Given: the band gap and ionisation energy of 9 films with (010) faces that contain sulfur, as calculated with LDA in CP2K.

```
crystal          crystal structure                   film  band gap (eV)  ionisation energy (eV)
BiSbTe2S(010)                   Pm                 10.5 Å           0.40                     5.0
Ge3TeSeS(010)                   Cm                  5.9 Å           0.67                     4.9
GeSnS2(010)                     Cm                  7.8 Å           0.74                     4.8
Ge2TeS(010)                     Cm                  8.0 Å           0.78                     5.0
Ga2S3(010)                      Cc                  9.5 Å           1.78                     6.1
SnS(010)                      Pnma                  8.1 Å           0.90                     5.2
SnPb2S3(010)                  Immm                  8.8 Å           0.49                     4.3
K3S2Cl3O7(010)                   –  8 Å, S at the surface           3.34                     6.1
Zn3Hg2SeS4(010)               Imm2                  7.9 Å           1.00                     5.4
```

As a tendency, the band gap is larger where the ionisation energy is higher. Compare BiSbTe2S(010) and GeSnS2(010): BiSbTe2S(010) has the higher ionisation energy (5.0 eV, 4.8 eV), but the smaller band gap (0.40 eV, 0.74 eV).